Calculated values (MACE-MPA-0, MACE 0.3.16) of the formation energy, density and volume per atom are tabulated for 18 crystals of space group P6_3/mmc. The mean atomic mass requires no calculation beyond the formula.

| crystal | formation energy (eV/atom) | mean atomic mass (u) | density (g/cm³) | volume per atom (Å³) |
|---|---|---|---|---|
| RbLiTe2 | −0.7154 | 86.9 | 3.7 | 39.27 |
| Na2MgPb | −0.1374 | 69.4 | 4.0 | 29.05 |
| ScAs | −1.1597 | 59.9 | 3.9 | 25.82 |
| GaCuSe2 | −0.2236 | 72.8 | 5.2 | 23.42 |
| ZrAs | −1.1529 | 83.1 | 6.7 | 20.52 |
| CsInO2 | −1.5320 | 69.9 | 6.6 | 17.63 |
| Ba3SrNb2O9 | −2.9920 | 55.3 | 5.3 | 17.32 |
| YAlOs3Si | −0.3421 | 119.1 | 11.9 | 16.56 |
| ZrNi2Sb | −0.5541 | 82.6 | 8.5 | 16.14 |
| Nb2SnC | −0.4843 | 79.1 | 8.2 | 16.07 |
| Ba3LaRu2O9 | −2.3255 | 59.8 | 6.3 | 15.82 |
| InCu2 | 0.0980 | 80.6 | 8.6 | 15.55 |
| LuYO3 | −3.7151 | 62.4 | 7.0 | 14.81 |
| CoCuSn | 0.1331 | 80.4 | 9.2 | 14.46 |
| Nb2GeC | −0.5643 | 67.6 | 7.8 | 14.41 |
| KTaO2 | −2.0284 | 63.0 | 8.1 | 12.93 |
| NbNi3 | −0.2826 | 67.2 | 9.0 | 12.44 |
| Ru2B3 | −0.2952 | 46.9 | 8.4 | 9.31 |

As a rule, the density falls as the volume per atom rises in this table. YAlOs3Si and Nb2GeC run against this. YAlOs3Si has the larger volume per atom (16.56 Å³ against 14.41 Å³), but its density, 11.9 g/cm³, is higher than the 7.8 g/cm³ of Nb2GeC. The higher density of YAlOs3Si compared with Nb2GeC, despite its larger volume per atom, follows from the mean atomic mass, which is 119.1 u for YAlOs3Si against 67.6 u for Nb2GeC. Density being mean atomic mass divided by volume per atom, this explains it. ZrNi2Sb and LuYO3 likewise depart from the tendency. The volume per atom of ZrNi2Sb is larger (16.14 Å³ against 14.81 Å³), but its density, at 8.5 g/cm³, is higher than the 7.0 g/cm³ of LuYO3. The mean atomic mass of ZrNi2Sb is 82.6 u, that of LuYO3 is 62.4 u. Since density is this mass divided by the volume per atom, the heavier atoms of ZrNi2Sb make it the denser crystal, although its volume per atom is larger. Density: maximum for YAlOs3Si (11.9 g/cm³), minimum for RbLiTe2 (3.7 g/cm³).